Debye temperature, volume per atom and shear modulus for a set of crystals that contain nickel

We calculated the Debye temperature, volume per atom and shear modulus of 9 crystals that contain nickel with PET-OMat-S in UPET 0.3.1 and give the results in the table. Mean atomic masses are given for comparison. They follow from the formula and are not an output of the calculations.

```
crystal             elastic Debye temperature (K)  mean atomic mass (u)  volume per atom (Å³)  shear modulus (GPa)
FeNi2 (P-6m2)                               446.5                  57.7                  11.1                77.65
Al8Cd2NiPt (P2/m)                           295.9                  57.9                  18.6                28.38
VZnNi (Imm2)                                369.6                  58.3                  12.5                50.83
CoNi2Cu2 (I4/mmm)                           415.0                  60.7                  11.2                69.69
Co4Ni3Cu5 (Pmm2)                            410.0                  60.8                  11.2                68.02
AlNi2Sb (Pmm2)                              277.0                  66.5                  14.9                30.50
MnFeNi5Pt (Pmm2)                            432.1                  74.9                  11.9                92.80
NiPd3SiGe3 (Pm)                             310.9                  78.0                  15.5                44.88
NiCu2Ag3Sn2 (Pmm2)                          214.6                  93.4                  16.7                24.76
```

In most cases a crystal whose shear modulus is higher than another's also has a Debye temperature that is higher. This does not hold for AlNi2Sb against Al8Cd2NiPt. With 30.50 GPa its shear modulus is higher than the 28.38 GPa of Al8Cd2NiPt, but its Debye temperature is lower: 277.0 K compared with 295.9 K.